The mean nearest-neighbour distance and density of crystals that contain boron as calculated

The mean nearest-neighbour distance and density shown in the table for 13 crystals that contain boron are not measured but computed, using GFN1-xTB as implemented in tblite 0.8.0. While the other values are calculated, the mean atomic mass simply follows from the chemical formula of each crystal.

```
crystal          mean nearest-neighbour distance (Å)  mean atomic mass (u)  density (g/cm³)
AlB3AsN3 (Cm)                                 1.5912                  22.0              3.5
ScB5P6 (P-62m)                                1.9335                  23.7              2.6
B5SbAs3P (R3m)                                2.0327                  43.2              5.3
B6AsP2N3 (P31m)                               1.7134                  20.3              3.7
Ga3BAs4 (P3m1)                                2.3318                  65.0              5.1
B2PN (Pmc2_1)                                 1.7074                  16.7              3.1
AlB3P4 (P3m1)                                 2.0441                  22.9              2.7
InB7P4N4 (Pmm2)                               1.6187                  23.2              3.1
BN (rock salt)                                1.7612                  12.4              3.8
Ga2InBN4 (P3m1)                               1.8671                  40.1              5.6
B4As2PN (P-42m)                               1.8280                  29.8              4.5
GaB5As6 (Pmm2)                                2.0880                  47.8              5.4
Al3BAs4 (Amm2)                                2.2593                  48.9              4.2
```

Ga3BAs4 stands out with a mean nearest-neighbour distance of 2.3318 Å, the largest in the table, while the mean nearest-neighbour distance of AlB3AsN3, at 1.5912 Å, is the smallest. The table suggests that the mean nearest-neighbour distance follows the mean atomic mass in the same direction, so that a higher mean atomic mass generally goes along with a larger mean nearest-neighbour distance.

Compare AlB3AsN3 with BN: AlB3AsN3 has the higher mean atomic mass, 22.0 u against 12.4 u, while its mean nearest-neighbour distance of 1.5912 Å is smaller than the 1.7612 Å of BN. The same reversal appears when Ga2InBN4 is compared with AlB3P4. The mean atomic mass of Ga2InBN4, 40.1 u, is higher than that of AlB3P4, 22.9 u, whereas the mean nearest-neighbour distance of Ga2InBN4 is smaller, at 1.8671 Å against 2.0441 Å. Although AlB3P4 and InB7P4N4 hardly differ in mean atomic mass (22.9 u and 23.2 u), they are clearly apart in mean nearest-neighbour distance, the values being 2.0441 Å for AlB3P4 and 1.6187 Å for InB7P4N4.

It should be kept in mind that such calculations say nothing about whether every one of these crystals can be made. Some of them are known only on paper.